Here we collect 9 films with (110) faces and list their minimum direct gap, ionisation energy and electron affinity. All values were calculated with revTPSS, using VASP 6.6.1. Keep in mind that the structures were not relaxed with the same method: the relaxation was done with r2SCAN.

| crystal | crystal structure | film | minimum direct gap (eV) | ionisation energy (eV) | electron affinity (eV) |
|---|---|---|---|---|---|
| CdGeAs2(110) | I-42d | 8.4 Å | 0.9 | 5.03 | 4.342 |
| Ag4WO4(110) | I4/mmm | 9.9 Å | 1.1 | 4.74 | 3.685 |
| LiCl(110) | rock salt | 14.3 Å | 5.5 | 6.79 | 1.264 |
| MgTe2(110) | Pa-3 | 12.4 Å | 1.1 | 4.90 | 3.780 |
| InSb(110) | zinc blende | 11.6 Å | 0.7 | 4.55 | 3.908 |
| Li2SiO3(110) | Cmc2_1 | 4.7 Å | 4.1 | 5.59 | 1.442 |
| CdHgS2(110) | Pmn2_1 | 14.6 Å | 1.0 | 5.73 | 4.704 |
| InAs(110) | zinc blende | 6.5 Å | 1.0 | 4.93 | 4.467 |
| LiSi2N3(110) | Cmc2_1 | 4.6 Å | 3.6 | 5.18 | 1.768 |

- The largest minimum direct gap in the table belongs to LiCl(110), at 5.5 eV, and the smallest to InSb(110), at 0.7 eV.
- As a rule, the crystals with a larger minimum direct gap have a smaller electron affinity, though the rule is not strict.
- A counterexample is CdHgS2(110), which has a larger minimum direct gap than InSb(110) (1.0 eV against 0.7 eV) and still an electron affinity that is larger (4.704 eV against 3.908 eV).